### Calculated volume per atom, longitudinal speed of sound, bulk modulus and product of resistivity and mean free path of crystals of two elements

The following table gives volume per atom, longitudinal speed of sound, bulk modulus and product of resistivity and mean free path for 6 crystals of two elements. Each value is a calculated one. The method is PBEsol, and the program is the unnamed code.

| crystal | structure | volume per atom (Å³) | longitudinal speed of sound (km/s) | bulk modulus (GPa) | resistivity × mean free path (×10⁻¹⁶ Ω m²) |
|---|---|---|---|---|---|
| TaC | rock salt | 10.938 | 6.690 | 346 | 6.963 |
| AlRu3 | Immm | 13.340 | 6.564 | 272 | 7.597 |
| WN | WC type | 10.056 | 6.305 | 406 | 5.192 |
| Rh2B | Pnnm | 11.742 | 5.881 | 263 | 9.800 |
| TaIr3 | Cu3Au type | 14.639 | 5.535 | 356 | 13.085 |
| InPd3 | I4/mmm | 15.644 | 4.647 | 173 | 11.210 |

In most cases, a larger volume per atom comes with a larger product of resistivity and mean free path. AlRu3 and Rh2B go against this trend. AlRu3 has the larger volume per atom of the two, 13.340 Å³ against 11.742 Å³. Yet its product of resistivity and mean free path is smaller: 7.597 ×10⁻¹⁶ Ω m² against 9.800 ×10⁻¹⁶ Ω m².